# Table of formation energy and band gap for crystals that contain sodium

The table lists the formation energy and band gap of 12 crystals that contain sodium, as calculated with RPBE in SIESTA. The mean atomic mass column is obtained from the formula alone, not from the calculations.

```
crystal,formation energy (eV/atom),mean atomic mass (u),band gap (eV)
NaC8 (Fddd),-0.072,13.2,0.0
NaLiHg (P-6m2),-0.229,76.8,0.0
NaAuHg (P-6m2),-0.326,140.2,0.0
Ba6NaLiN2 (P-6m2),-0.362,88.2,0.0
Na3Li3P2 (P3m1),-0.450,19.0,1.0
Na3Li3Sb2 (P3m1),-0.486,41.7,0.9
KNaTa2S6 (P4/mmm),-0.956,61.6,0.0
KNaNbSbO6 (F-43m),-1.850,37.3,1.6
Cs2NaLaCl6 (Fm-3m),-2.412,64.0,4.5
Na2TaNbO6 (R3),-2.517,41.6,2.5
Na2TaNbO6 (P4/mmm),-2.571,41.6,1.5
KNaTa2O6 (P4/mmm),-2.592,52.0,2.1
```

Band gap and formation energy tend to run in opposite directions: where the band gap is larger, the formation energy is mostly lower. This does not hold for every pair. Na3Li3P2 has a larger band gap than KNaTa2S6 (1.0 eV against 0.0 eV), but a higher formation energy (-0.450 eV/atom against -0.956 eV/atom).